I calculated the shear modulus and volume per atom of 9 crystals that contain nitrogen with SevenNet-0+D3(BJ), running SevenNet, and set out the values in the table below. The mean atomic mass in the table is not a result of the calculations. It follows directly from the chemical formula.

```
crystal     structure  mean atomic mass (u)  shear modulus (GPa)  volume per atom (Å³)
HfSi5N8         F-43m                    31                  105                 9.157
ZnSnN2         P2_1/c                    53                   49                14.286
AlGa3In2N6       P31m                    46                   77                12.624
Al2Ga3InN6       P31m                    38                   90                11.690
HfTiBr2N2      P2_1/m                    69                   25                19.328
SiGe3N4O2          P1                    33                   60                13.325
TiSiN2O            Cc                    24                   39                14.156
Sc4InN5          Immm                    36                  103                11.441
Sn3N4           I-43d                    59                   38                15.091
```

- Of the crystals in the table, HfSi5N8 has the highest shear modulus, 105 GPa, and HfTiBr2N2 the lowest, 25 GPa.
- A higher shear modulus goes, in most cases, with a smaller volume per atom.
- A counterexample: ZnSnN2 (shear modulus 49 GPa, volume per atom 14.286 Å³) and TiSiN2O (shear modulus 39 GPa, volume per atom 14.156 Å³). The shear modulus of ZnSnN2 is higher, yet its volume per atom is larger.
- The 3 crystals that contain indium have a mean shear modulus of 90 GPa, the others one of 53 GPa.